**Calculated maximum gap near the Fermi level, defect formation energy and maximum shift of a host atom for antimony vacancies**

We look at 11 antimony vacancies in this table. The maximum gap near the Fermi level, defect formation energy and maximum shift of a host atom were calculated with PBE, using VASP 6.6.1.

```
crystal	crystal structure	defect	max. gap near the Fermi level (eV)	defect formation energy (eV)	max. shift of a host atom (Å)
AlInSbAs	Pmm2	Sb vacancy, cell of 31 atoms	0.4	2.319	0.65
GeSb2Te4	–	Sb vacancy (site 1 of 2), sheet, cell of 27 atoms	0.5	0.961	0.51
Sb4Te3S3	–	Sb vacancy (next to 4 S and 2 Te), sheet, cell of 19 atoms	0.5	1.688	0.69
AlSb	Cmc2_1	Sb vacancy, +1.2% biaxial strain in the (11-20) plane, cell of 31 atoms	0.4	3.246	0.76
AlGa3InSb5	Imm2	Sb vacancy (site 3 of 5), cell of 29 atoms	0.2	2.838	0.90
Sb6Te8Se	Cm	Sb vacancy (site 1 of 6), cell of 29 atoms	0.5	1.703	0.21
Al3GaSb4	Cm	Sb vacancy (site 3 of 4), cell of 31 atoms	0.2	3.265	0.79
Sb2TeSe2	–	Sb vacancy (next to 6 Se), sheet, cell of 34 atoms	1.0	1.714	0.15
Al2SbP	P-4m2	Sb vacancy, cell of 31 atoms	0.5	2.302	0.65
Cs3Sb2Cl9	P321	Sb vacancy, cell of 27 atoms	2.0	4.559	1.12
AlGaSbP	Pmm2	Sb vacancy, cell of 31 atoms	0.3	2.019	0.67
```

Crystals with a larger maximum shift of a host atom tend to have a higher defect formation energy as well. The tendency does not always hold. For the Sb vacancy in Sb4Te3S3 the maximum shift of a host atom is 0.69 Å, for the Sb vacancy in AlInSbAs it is 0.65 Å. The defect formation energy of the Sb vacancy in Sb4Te3S3 is 1.688 eV, which is lower than the 2.319 eV of the Sb vacancy in AlInSbAs.

The Sb vacancy in GeSb2Te4 and the Sb vacancy in Sb2TeSe2 are another exception. The Sb vacancy in GeSb2Te4 has the larger maximum shift of a host atom (0.51 Å against 0.15 Å). Yet its defect formation energy is lower: 0.961 eV against 1.714 eV. The mean maximum shift of a host atom is 0.39 Å for the 4 crystals that contain tellurium. It is 0.79 Å for all the others. The defect energies are for neutral defects, with atoms exchanged with the pure elements.